Listed here are surface energy, band gap and electron affinity for 9 films that contain indium. The values were obtained from calculations with PBE in GPAW 26.7.0.

| crystal | crystal structure | film | surface energy (J/m²) | band gap (eV) | electron affinity (eV) |
|---|---|---|---|---|---|
| AlIn2Cu3O6(100) | C2/m | 21.4 Å | 1.600 | 0.16 | 5.51 |
| AlIn2SbAs2(100) | Imm2 | 6.5 Å | 0.491 | 0.33 | 4.54 |
| Al3Ga2InSb6(100) | C2 | 20.0 Å | 0.537 | 0.62 | 4.05 |
| AlIn4SbP4(010) | Cm | 6.3 Å | 0.585 | 0.63 | 4.54 |
| InAlN2(110) | I-42d | 5.0 Å | 1.753 | 0.65 | 4.34 |
| YInN2(100) | P4/nmm | 3.4 Å | 1.292 | 0.72 | 3.36 |
| InAuTe2(11-20) | P3m1 | 6.9 Å | 0.160 | 0.84 | 4.24 |
| Y2ScInN4(100) | I-4m2 | 9.6 Å | 0.869 | 1.11 | 2.52 |
| AlInO3(010) | Cc | 9.2 Å | 1.153 | 2.05 | 4.52 |

InAlN2(110) shows the highest surface energy of the table and InAuTe2(11-20) the lowest. The surface energy and the electron affinity do not appear to be related in any clear way here.